## Density, band gap and mean nearest-neighbour distance for a set of crystals that contain boron

Here are 8 crystals that contain boron with their density, band gap and mean nearest-neighbour distance, all calculated with r2SCAN in the unnamed code.

```
crystal             density (g/cm³)  band gap (eV)  mean nearest-neighbour distance (Å)
Al2B4Sb2As3P (Cm)             4.611          0.745                                2.176
GaB5P6 (P31m)                 3.321          1.185                                2.002
Ti6Ga2B (P-62m)               5.299          0.000                                2.523
GaIn2B3P3N3 (P31m)            4.910          0.312                                1.807
Ti4In2BO (P-3m1)              6.055          0.000                                2.357
GaB4As5 (Cm)                  5.307          0.784                                2.108
ScAlB2N4 (Pm)                 3.518          2.625                                1.679
CoW2B2 (Immm)                14.653          0.000                                2.096
```

Crystals with a higher density mostly have a smaller band gap, though not without exception. Compare GaB4As5 with GaIn2B3P3N3. The density is 5.307 g/cm³ for GaB4As5 and 4.910 g/cm³ for GaIn2B3P3N3. The band gap is 0.784 eV and 0.312 eV. So GaB4As5 has the higher density and yet the larger band gap.